# Table of ionisation energy and mean nearest-neighbour distance for films with (11-20) faces

The table below lists the ionisation energy and mean nearest-neighbour distance of 13 films with (11-20) faces. I calculated all values with PBEsol in VASP 6.6.1.

| crystal | crystal structure | film | ionisation energy (eV) | mean nearest-neighbour distance (Å) |
|---|---|---|---|---|
| MgCd2Te2Se(11-20) | P3m1 | 8.9 Å | 5.5 | 2.6635 |
| In2AsP(11-20) | P3m1 | 8.4 Å | 5.2 | 2.5428 |
| GaInP2(11-20) | R3m | 10.0 Å | 5.2 | 2.3865 |
| Ga5As3P2(11-20) | R3m | 7.9 Å | 5.1 | 2.3826 |
| Mg5Si5As8P2(11-20) | – | 10 Å, P at the surface | 4.8 | 2.3386 |
| ZnHgSeS(11-20) | P3m1 | 4.1 Å | 5.9 | 2.3289 |
| Y2MgC2(11-20) | P-6m2 | 7.5 Å | 2.9 | 2.2405 |
| GaCuS2(11-20) | P3m1 | 5.6 Å | 5.3 | 2.2240 |
| SiSnC(11-20) | P3m1 | 3.6 Å | 5.1 | 2.0139 |
| MgAlGaO4(11-20) | R3m | 7.9 Å | 5.8 | 1.8940 |
| LiNbO3(11-20) | R3c | 7.7 Å | 7.2 | 1.8835 |
| AlInCu2O4(11-20) | P-3m1 | 6.1 Å | 4.8 | 1.8509 |
| Al2O3(11-20) | R3m | 7.5 Å | 6.7 | 1.7957 |

The ionisation energy ranges from 2.9 eV for Y2MgC2(11-20) to 7.2 eV for LiNbO3(11-20). As far as this table goes, the mean nearest-neighbour distance does not follow the ionisation energy in any recognisable way.

The 4 crystals that contain oxygen have a mean ionisation energy of 6.1 eV, the others one of 5.0 eV. The ionisation energy of In2AsP(11-20) (5.2 eV) is close to that of SiSnC(11-20) (5.1 eV). Their mean nearest-neighbour distances, however, differ clearly, at 2.5428 Å and 2.0139 Å.